### Table of minimum direct gap and lattice parameter a for crystals of space group Fm-3m that contain oxygen

For 8 crystals of space group Fm-3m that contain oxygen, the minimum direct gap and lattice parameter a below were calculated with PBE using GPAW.

```
crystal    minimum direct gap (eV)   a (Å)
Ba2LaNbO6                     3.10  8.7462
Ba2YNbO6                      3.00  8.5028
Sr2ZrHfO6                     3.52  8.3212
Ba2ScNbO6                     2.70  8.2893
NaLaHf2O6                     2.66  8.2505
ScPb2SbO6                     2.69  8.1701
HfTiPb2O6                     2.52  8.1307
K2TaNbO6                      1.79  8.0476
```

The minimum direct gap mostly follows the lattice parameter a, being larger in crystals whose lattice parameter a is larger. Against this, Ba2LaNbO6 has a larger lattice parameter a than Sr2ZrHfO6 (8.7462 Å against 8.3212 Å) but a smaller minimum direct gap (3.10 eV against 3.52 eV). The lattice parameter a is largest for Ba2LaNbO6 and smallest for K2TaNbO6, at 8.7462 Å and 8.0476 Å. Of the crystals, 3 contain barium. Their mean lattice parameter a is 8.5128 Å, against 8.1840 Å for the rest. Series with one element going down a group: Ba2ScNbO6 8.2893 Å, Ba2YNbO6 8.5028 Å, Ba2LaNbO6 8.7462 Å. The lattice parameter a rises throughout.